In this section we turn to 12 crystals of two elements, whose mean nearest-neighbour distance, density of states near the Fermi level, density and Fermi velocity were calculated with WC using SIESTA 5.4.2 and are set out in the table below.

```
crystal,mean nearest-neighbour distance (Å),DOS within 0.2 eV of the Fermi level (states/eV per atom),density (g/cm³),mean Fermi velocity (×10⁵ m/s)
Si3C (R3m),2.026,0.217,2.8,7.8
LuB2 (P6/mmm),2.107,0.287,10.0,6.9
TiC (rock salt),2.153,0.150,5.0,5.6
TiP (rock salt),2.471,0.635,4.3,5.3
Ti2Co (antifluorite),2.480,0.958,5.5,2.9
Zn2Si (antifluorite),2.521,0.210,5.3,10.4
Cu3Pt (I4/mmm),2.582,0.324,12.9,7.5
NbSi (Cmmm),2.590,0.524,6.4,7.0
VPt (CsCl type),2.680,1.712,13.8,3.0
NaCd (Pmmn),3.123,0.379,4.7,9.5
LaAg (CsCl type),3.250,1.078,7.8,4.7
BaCa (CsCl type),3.940,1.490,3.1,2.8
```

A tendency can be seen between the two properties, in that a higher density of states near the Fermi level usually comes with a larger mean nearest-neighbour distance. The tendency does not hold everywhere. Compared with Cu3Pt, TiP has the higher density of states near the Fermi level (0.635 states/eV per atom against 0.324 states/eV per atom) but a mean nearest-neighbour distance that is smaller, 2.471 Å against 2.582 Å. The tendency is broken as well by Ti2Co and NaCd. Of the two, Ti2Co has the higher density of states near the Fermi level (0.958 states/eV per atom against 0.379 states/eV per atom), whereas its mean nearest-neighbour distance is smaller: 2.480 Å for Ti2Co and 3.123 Å for NaCd.